Ionisation energy and electron affinity of films with (10-10) faces

For 21 films with (10-10) faces we now have ionisation energy and electron affinity, calculated at the PBE0@PBE level in GPAW. They are all in the table. The structures used here were relaxed with PBE first.

| crystal | crystal structure | film | ionisation energy (eV) | electron affinity (eV) |
|---|---|---|---|---|
| CdTe(10-10) | wurtzite | 16.1 Å | 6.120 | 3.74 |
| AlP(10-10) | wurtzite | 13.5 Å | 6.504 | 3.33 |
| Al5GaN6(10-10) | P31m | 9.4 Å | 7.145 | 2.40 |
| Zn3CdO4(10-10) | – | 11 Å, Cd at the surface | 6.871 | 4.25 |
| AlN(10-10) | wurtzite | 8.1 Å | 6.922 | 2.46 |
| ZnTe(10-10) | wurtzite | 15.1 Å | 6.092 | 3.11 |
| GaAs(10-10) | wurtzite | 14.0 Å | 5.596 | 3.59 |
| MgTe(10-10) | P6_3mc | 4.0 Å | 6.714 | 2.44 |
| Cd3Te2Se(10-10) | – | 12 Å, Se at the surface | 6.375 | 3.98 |
| MgCd2O3(10-10) | P-3m1 | 5.6 Å | 7.126 | 4.57 |
| ZnO(10-10) | – | 11 Å, Zn at the surface | 7.767 | 4.55 |
| Ca2PbF6(10-10) | P-3m1 | 10.4 Å | 8.336 | 1.52 |
| NaSrP(10-10) | P-62m | 20.0 Å | 3.515 | 1.64 |
| AlGa5N6(10-10) | P31m | 14.4 Å | 7.159 | 3.26 |
| SiGe(10-10) | wurtzite | 6.8 Å, H-capped | 5.267 | 2.95 |
| ZnS(10-10) | P6_3mc | 4.4 Å | 6.101 | 3.59 |
| CdS(10-10) | wurtzite | 18.2 Å | 6.998 | 4.17 |
| MgZnSe2(10-10) | P6_3mc | 7.2 Å | 6.942 | 3.45 |
| ZnSe(10-10) | – | 10 Å, Se at the surface | 6.784 | 3.44 |
| GaP(10-10) | wurtzite | 6.7 Å | 6.125 | 3.15 |
| SiC(10-10) | P6_3mc | 5.4 Å, H-capped | 6.094 | 1.21 |

Ca2PbF6(10-10) comes out with the highest ionisation energy, 8.336 eV. The lowest ionisation energy belongs to NaSrP(10-10), at 3.515 eV. In this table, ionisation energy and electron affinity don't show any clear relation.